### Volume per atom and effective hole mass of crystals of four elements from calculation

For this numerical experiment the volume per atom and effective hole mass of 20 crystals of four elements were calculated with r2SCAN, using VASP, and the results are collected in the following table. The mean atomic mass is included for comparison. It follows from the formula and is not an outcome of the calculations.

```
crystal	structure	volume per atom (Å³)	mean atomic mass (u)	hole mass (mₑ)
ZrSiGe2O6	Pmm2	12.33	36	0.62
YSc3Al2N6	Pmm2	11.06	30	0.40
CuSi2SnO6	C2/c	12.78	33	1.50
SrTiBi2O6	R32	16.37	65	0.57
Cd2Pb3Te4Se	Cm	31.33	144	0.27
Ga4In2As5P	Cm	24.11	76	0.10
Zn4SiSnO8	F-43m	10.68	38	2.38
Mg3Zn3Cd2O8	Cm	12.91	39	1.04
Sc2TaNbO8	Immm	11.93	41	2.06
MgCdSn2O4	Pm	16.66	55	1.14
Ba3AsPS8	P3m1	26.47	60	0.82
AlGa3Ag4Se8	C2	24.78	81	0.31
BaCuAgO2	C2/c	17.48	68	0.95
Al2InAs2P	I-4m2	23.70	58	0.25
AlGaInAs3	Pm	24.57	73	0.15
Mg2Cd3Hg3S8	P222	24.93	78	0.37
CdPbSeS	I-4m2	25.05	108	0.28
Ca4BiSbO	Cmcm	26.13	72	0.26
YScAlN3	Cm	11.46	34	0.44
HfTiPb2O6	Amm2	13.33	74	0.54
```

- Within the table, Cd2Pb3Te4Se has the largest volume per atom, at 31.33 Å³, while Zn4SiSnO8 has the smallest, at 10.68 Å³.
- A general tendency emerges from the data, in that a higher mean atomic mass is usually found in crystals with a larger volume per atom.
- One pair that departs from this trend is Ba3AsPS8 and Ga4In2As5P. Although the volume per atom of Ba3AsPS8 is larger (26.47 Å³ compared with 24.11 Å³), its mean atomic mass of 60 u is lower than the 76 u found for Ga4In2As5P.

Calculations of this kind do not show whether all of these crystals can actually be made, and some of them exist only on paper.